Crystals of space group P3m1 that contain nitrogen: volume per atom and density

Listed here are 10 crystals of space group P3m1 that contain nitrogen together with their volume per atom and density. The calculations used PET-OMAD-S+D3(BJ) as implemented in UPET. Only the mean atomic mass is not calculated. It is fixed by the formula.

| crystal | volume per atom (Å³) | density (g/cm³) | mean atomic mass (u) |
|---|---|---|---|
| CdSiSbN | 20.0 | 5.723 | 69 |
| Al3AsPN | 17.1 | 3.251 | 33 |
| AlGa2In3AsN5 | 14.6 | 6.196 | 55 |
| AlGaPN | 14.6 | 4.017 | 35 |
| MgSnN2 | 13.7 | 5.172 | 43 |
| YGa5N6 | 12.1 | 5.946 | 43 |
| Al2InN3 | 11.9 | 4.919 | 35 |
| Al2Ga3InN6 | 11.5 | 5.552 | 38 |
| ScAl2N3 | 11.5 | 3.403 | 23 |
| GaAlN2 | 10.7 | 4.821 | 31 |

The density is highest for AlGa2In3AsN5 and lowest for Al3AsPN, at 6.196 g/cm³ and 3.251 g/cm³ respectively. Crystals with a higher density mostly have a higher mean atomic mass as well.

The trend does not hold for AlGa2In3AsN5 and CdSiSbN. Although the density of AlGa2In3AsN5 is higher (6.196 g/cm³ versus 5.723 g/cm³), its mean atomic mass is lower (55 u versus 69 u). More space per atom accounts for the difference. With 20.0 Å³ per atom against 14.6 Å³ for AlGa2In3AsN5, CdSiSbN ends up less dense, although its atoms are heavier.